### Calculated formation energy and density of states near the Fermi level for crystals that contain carbon

For 15 crystals that contain carbon, the table gives the formation energy and density of states near the Fermi level. These values come from calculations with PBEsol, carried out in SIESTA 5.4.2. The mean atomic mass is not a calculated result. It follows directly from the formula.

```
crystal,formation energy (eV/atom),DOS within 0.2 eV of the Fermi level (states/eV per atom),mean atomic mass (u)
HfTiC2 (Pmmn),-0.97,0.15,62.59
Ta4WC5 (R-3m),-0.54,0.40,96.77
TiSi2SnC2 (P3m1),0.36,0.49,41.13
TaCr4C5 (R-3m),-0.04,0.79,44.90
Zr3Ta2CN4 (I4/mmm),-1.58,0.30,70.36
TaNbC2 (R-3m),-0.70,0.36,74.47
HfMo2CN2 (P-3m1),-0.86,0.50,68.40
ScNbInC (P-6m2),-0.64,0.38,66.17
Nb4CN3 (Pmmm),-1.23,0.47,53.21
ScVInC (P-6m2),-0.52,0.48,55.68
Na2GaBC2 (P-6m2),0.46,0.13,25.09
Zr2Ti2MoC5 (R3m),-0.76,0.26,43.42
Ta2Si3C5 (R3m),-0.04,0.20,50.62
Co4AsC2Cl (P-6m2),0.08,0.54,46.27
Ta4CN3 (P-3m1),-1.16,0.30,97.23
```

Of all the crystals listed, TaCr4C5 has the highest density of states near the Fermi level (0.79 states/eV per atom) and Na2GaBC2 the lowest (0.13 states/eV per atom). In this set, the formation energy does not follow the density of states near the Fermi level in any recognisable way.